Computed values for crystals that contain gallium: transverse speed of sound, elastic constant C11, band gap and density

With LDA in VASP 6.6.1, the transverse speed of sound, elastic constant C11, band gap and density were calculated for 8 crystals that contain gallium. The results are listed in the table.

```
crystal           transverse speed of sound (km/s)  C11 (GPa)  band gap (eV)  density (g/cm³)
Li3Ga (Fm-3m)                                  2.8      42.83           0.00            2.576
Ga3SbAs2 (P3m1)                                2.6     120.00           0.00            5.544
GaPd (CsCl type)                               1.7     195.32           0.00           10.431
GaAgTe2 (I-42d)                                1.8      72.65           0.28            6.206
GaAlSb2 (P-4m2)                                2.5     103.95           0.40            4.986
GaInP2 (P-4m2)                                 3.0     143.39           0.94            4.625
ScGaN2 (P3m1)                                  3.5     274.61           2.31            4.754
GaBiO3 (R3c)                                   2.5     270.87           3.01            9.296
```

At the top of the range in transverse speed of sound stands ScGaN2, with 3.5 km/s. At the bottom stands GaPd, with 1.7 km/s. On the whole, the transverse speed of sound is lower in crystals whose density is higher. The trend is not without exceptions. One exception is ScGaN2 compared with Li3Ga: ScGaN2 has the higher density of the two (4.754 g/cm³ against 2.576 g/cm³), yet its transverse speed of sound is higher (3.5 km/s against 2.8 km/s). With LDA, band gaps usually come out smaller than measured values.